Crystals that contain silicon: formation energy, mean nearest-neighbour distance and maximum zone-centre phonon frequency without LO shift

This brief covers 9 crystals that contain silicon. Their formation energy, mean nearest-neighbour distance and maximum zone-centre phonon frequency without LO shift were calculated with MACE-MPA-0, run in MACE.

```
crystal        structure  formation energy (eV/atom)  mean nearest-neighbour distance (Å)  max. phonon at Γ, no LO shift (cm⁻¹)
LuYSi2O7            C2/m                     -3.4253                               1.7504                               1049.99
HfSi6C7              R3m                     -0.1535                               1.9206                                852.29
Sr2HfSiO6          Fm-3m                     -3.2659                               2.0343                                795.33
Ba2TiSiO6          Fm-3m                     -2.9559                               2.0740                                655.95
PdPt2RuSi2Ge2         Pm                     -0.5567                               2.4483                                348.93
Pt2Si3          P6_3/mmc                     -0.5406                               2.4606                                325.83
Si9Sn5              Imm2                      0.1161                               2.4986                                401.86
VPdSi             P4/nmm                     -0.1520                               2.5053                                402.88
Pd4SiGe            P-6m2                     -0.4669                               2.5692                                264.83
```

Of all the entries, Si9Sn5 has the highest formation energy, at 0.1161 eV/atom. The lowest formation energy, -3.4253 eV/atom, is found for LuYSi2O7. As a tendency, a larger mean nearest-neighbour distance goes with a higher formation energy. For PdPt2RuSi2Ge2 and HfSi6C7 the order is different: PdPt2RuSi2Ge2 has the larger mean nearest-neighbour distance (2.4483 Å versus 1.9206 Å), while its formation energy (-0.5567 eV/atom) is lower than that of HfSi6C7 (-0.1535 eV/atom). Crystals that contain oxygen (3 in the table) average -3.2157 eV/atom in formation energy, and the rest -0.2923 eV/atom.